**Crystals that contain potassium: maximum zone-centre phonon frequency without LO shift, density and Grüneisen parameter**

The table listed the maximum zone-centre phonon frequency without LO shift, density and Grüneisen parameter of 13 crystals that contain potassium, calculated with PBEsol in VASP.

| crystal | structure | max. phonon at Γ, no LO shift (cm⁻¹) | density (g/cm³) | Grüneisen parameter at 300 K |
|---|---|---|---|---|
| KSnP | P6_3mc | 311 | 3.62 | 1.079 |
| K4CdBi2 | R-3m | 194 | 3.56 | 1.101 |
| KSnBi | P6_3mc | 152 | 5.38 | 1.152 |
| K3Sb | P6_3/mmc | 132 | 2.37 | 1.202 |
| KHgAs | P6_3/mmc | 159 | 5.90 | 1.270 |
| KCdAs | P4/nmm | 176 | 4.66 | 1.308 |
| K2AuBi | Cmcm | 155 | 5.86 | 1.356 |
| K2CuP | Cmcm | 354 | 2.82 | 1.403 |
| K3IO | Pm-3m | 214 | 2.95 | 1.429 |
| K3Cu3P2 | R-3m | 375 | 3.41 | 1.481 |
| K2AuP | Cmcm | 321 | 4.65 | 1.563 |
| K2O | antifluorite | 206 | 2.45 | 1.646 |
| KBi2 | cubic Laves | 103 | 7.19 | 1.958 |

Between the Grüneisen parameter and the maximum zone-centre phonon frequency without LO shift, the table revealed no consistent tendency.